Crystals of four elements and their volume per atom and formation energy

Here we collect 13 crystals of four elements. For each one the table gives the volume per atom and formation energy, calculated with LDA using VASP 6.6.1.

```
crystal      structure  volume per atom (Å³)  formation energy (eV/atom)
Nb3V2CN4          R-3m                 9.620                       -1.22
NbAlPb2O6         Amm2                11.876                       -2.53
Fe2Ni2Ir5Si     P4/mmm                12.201                       -0.09
NbV8MoSi6        I-42m                13.036                       -0.55
Ti2Ru2AsP          P-6                13.859                       -0.91
Si5Ge2PbC4          R3                14.445                        0.37
Ba2TaSbO6        Fm-3m                14.904                       -2.90
CuAgPdSn         F-43m                15.451                       -0.15
ZnCd3Pt3Sn        Pmm2                16.856                       -0.18
La2GaInAg4        R-3m                21.128                       -0.32
Ga4B2Sb3As3       P3m1                21.894                        0.20
Cs4VTlP4          I222                32.321                       -0.38
CsPbI2Br        P4/mmm                43.931                       -1.34
```

The largest volume per atom in the table belongs to CsPbI2Br (43.931 Å³). The smallest volume per atom belongs to Nb3V2CN4 (9.620 Å³). Sorting by volume per atom does not bring any clear order into formation energy for this set. Crystals that contain niobium (3 of them) have a mean volume per atom of 11.511 Å³, whereas the other crystals average 20.699 Å³. Calculations of this kind do not tell us whether all of these crystals can actually be made. Some of them exist only on paper.